**Density of states near the Fermi level and surface energy of films with (0001) faces**

So we have 18 films with (0001) faces. For each, the table shows the density of states near the Fermi level and surface energy, calculated with r2SCAN. The code was GPAW 26.7.0.

| crystal | crystal structure | film | DOS within 0.2 eV of the Fermi level (states/eV per atom) | surface energy (J/m²) |
|---|---|---|---|---|
| Zr3Al(0001) | P6_3/mmc | 7.5 Å | 1.64 | 1.84 |
| Sb(0001) | R-3m | 18.4 Å | 0.09 | 0.16 |
| Ti3Sn(0001) | P6_3/mmc | 4.7 Å | 1.85 | 1.65 |
| Ir3W(0001) | P6_3/mmc | 8.8 Å | 0.70 | 2.78 |
| In(0001) | hcp | 15.8 Å | 0.47 | 0.37 |
| Hf(0001) | hcp | 12.5 Å | 1.11 | 1.95 |
| Cu(0001) | hcp | 22.7 Å | 0.33 | 1.56 |
| Bi(0001) | R-3m | 11.6 Å | 0.12 | 0.17 |
| Cu3Sn(0001) | P6_3/mmc | 4.3 Å | 0.51 | 1.03 |
| Al(0001) | P6_3/mmc | 4.6 Å | 0.56 | 0.86 |
| Ag2Au7(0001) | P-31m | 14.2 Å | 0.27 | 0.78 |
| Ti3Pb(0001) | P6_3/mmc | 4.7 Å | 1.90 | 1.46 |
| Zr(0001) | P6/mmm | 8.3 Å | 1.36 | 2.18 |
| NbSi2(0001) | P6_222 | 10.9 Å | 0.73 | 2.40 |
| Li3Ga2(0001) | R-3m | 4.6 Å | 0.54 | 0.70 |
| Ag3Sn(0001) | P6_3/mmc | 9.5 Å | 0.27 | 0.66 |
| Ag(0001) | P6_3/mmc | 4.7 Å | 0.28 | 0.89 |
| TaGe2(0001) | P6_222 | 11.2 Å | 0.61 | 1.89 |

Put the surface energy next to the density of states near the Fermi level. Mostly, when one goes up, so does the other. The trend isn't perfect. Compare Ir3W(0001) with Ti3Pb(0001). Surface energy: 2.78 J/m² and 1.46 J/m². Density of states near the Fermi level: 0.70 states/eV per atom and 1.90 states/eV per atom. So Ir3W(0001) has the higher surface energy, but its density of states near the Fermi level is lower. One more case is Cu(0001) against Al(0001). The surface energy goes 1.56 J/m² for Cu(0001) and 0.86 J/m² for Al(0001). The density of states near the Fermi level goes 0.33 states/eV per atom for Cu(0001) and 0.56 states/eV per atom for Al(0001). So Cu(0001) has the higher surface energy, but its density of states near the Fermi level is lower. Average the density of states near the Fermi level over the 3 crystals that contain silver. You get 0.27 states/eV per atom. Over the rest, 0.83 states/eV per atom. Which crystal has the highest density of states near the Fermi level? That's Ti3Pb(0001), at 1.90 states/eV per atom. The lowest belongs to Sb(0001), at 0.09 states/eV per atom.